## Minimum direct gaps of crystals that contain cadmium

Below are the minimum direct gaps of 12 crystals that contain cadmium. They come from HSE06@PBE calculations in GPAW. The structures come from an earlier relaxation with PBEsol. Unlike the other columns, the mean atomic mass needs no calculation. The formula gives it.

| crystal | structure | mean atomic mass (u) | minimum direct gap (eV) |
|---|---|---|---|
| MgCdSe2 | Pmn2_1 | 73.7 | 2.3 |
| Zn3CdTe4 | P6_3mc | 102.4 | 2.0 |
| ZnCd3S4 | Cmmm | 66.4 | 1.1 |
| Cd2SeS | Pmc2_1 | 84.0 | 1.7 |
| HfCdO3 | Cm | 67.8 | 3.9 |
| BaCdC2S2N2Cl2 | Pm | 43.7 | 3.6 |
| Mg6Cd2Se3S5 | P3m1 | 48.0 | 2.3 |
| Nb2ZnCdO7 | Imma | 43.2 | 3.8 |
| MgCd3TeSe3 | P3m1 | 90.8 | 1.4 |
| MgCdS2 | P4/mmm | 50.2 | 2.5 |
| Cd2PI | P3m1 | 95.7 | 0.9 |
| Na2Cd3S4 | P-43m | 56.8 | 2.3 |

HfCdO3 has the largest minimum direct gap, 3.9 eV. Cd2PI has the smallest minimum direct gap, 0.9 eV. Minimum direct gap and mean atomic mass mostly run in opposite directions. A larger minimum direct gap usually comes with a lower mean atomic mass.

Compare HfCdO3 with Mg6Cd2Se3S5. The minimum direct gap of HfCdO3 is larger, at 3.9 eV against 2.3 eV. But its mean atomic mass is higher, at 67.8 u against 48.0 u. Likewise, Zn3CdTe4 has a larger minimum direct gap than ZnCd3S4 (2.0 eV vs. 1.1 eV) but a higher mean atomic mass (102.4 u vs. 66.4 u).